The table lists 10 point defects in crystals that contain nitrogen with their change in volume per atom and density of states near the Fermi level. We calculate all values with PBEsol in VASP 6.6.1.

| crystal | crystal structure | defect | change in volume (%) | DOS within 0.4 eV of the Fermi level (states/eV per atom) |
|---|---|---|---|---|
| Ga4PN3 | P3m1 | Mg-doped, cell of 32 atoms | 0.3 | 0.06 |
| B3PN2 | P3m1 | 12.5% O | 2.7 | 0.06 |
| TaNbN2 | P-6m2 | 6.25% F | 1.0 | 0.20 |
| Hf4CN3 | C2/m | 12.5% Zr | 0.6 | 0.27 |
| ZrTiRuN3 | P3m1 | 8.33% S | 6.2 | 0.33 |
| ZrHf2Ti2N5 | R-3m | 20% C | 1.6 | 0.34 |
| ZrHf5N6 | P-6m2 | 16.7% B | 3.3 | 0.35 |
| Ti2CN | R-3m | 25% Mo | 1.0 | 0.36 |
| Ta2W3CN4 | P-6m2 | 8.33% O | 1.1 | 0.38 |
| HfTi2N3 | I4/mmm | V-doped, cell of 30 atoms | -2.2 | 0.42 |

The 4 crystals that contain titanium have a mean density of states near the Fermi level of 0.36 states/eV per atom. The others have a mean of 0.22 states/eV per atom. The density of states near the Fermi level neither rises nor falls in any clear way with the change in volume per atom here.